The mean nearest-neighbour distance and band gap of 9 crystals of space group I4/mmm that contain chlorine appear in the table that follows. They come from calculations with r2SCAN, carried out in the unnamed code. We should add that the mean atomic mass comes from the formula of each crystal rather than from the calculations.

| crystal | mean nearest-neighbour distance (Å) | mean atomic mass (u) | band gap (eV) |
|---|---|---|---|
| Ca3Cu2Cl2O4 | 2.23 | 34.7 | 0.0 |
| CsAuCl3 | 2.61 | 87.2 | 0.8 |
| HgPb2Cl6 | 2.74 | 92.0 | 1.1 |
| Ag5BrCl4 | 2.74 | 76.1 | 1.2 |
| Na4MgTe2Cl2 | 2.77 | 49.2 | 1.3 |
| ZnPb2Cl6 | 2.66 | 76.9 | 2.6 |
| SrPb2Cl6 | 2.78 | 79.4 | 2.8 |
| K4Na2MnCl8 | 2.81 | 36.1 | 3.9 |
| CsK3I2Cl2 | 3.42 | 71.9 | 4.9 |

The mean nearest-neighbour distance is largest for CsK3I2Cl2 (3.42 Å) and smallest for Ca3Cu2Cl2O4 (2.23 Å). Crystals with a larger band gap tend, on the whole, to have a larger mean nearest-neighbour distance as well. Compare ZnPb2Cl6 with HgPb2Cl6. The band gap of ZnPb2Cl6 is larger (2.6 eV against 1.1 eV), while its mean nearest-neighbour distance is smaller (2.66 Å against 2.74 Å).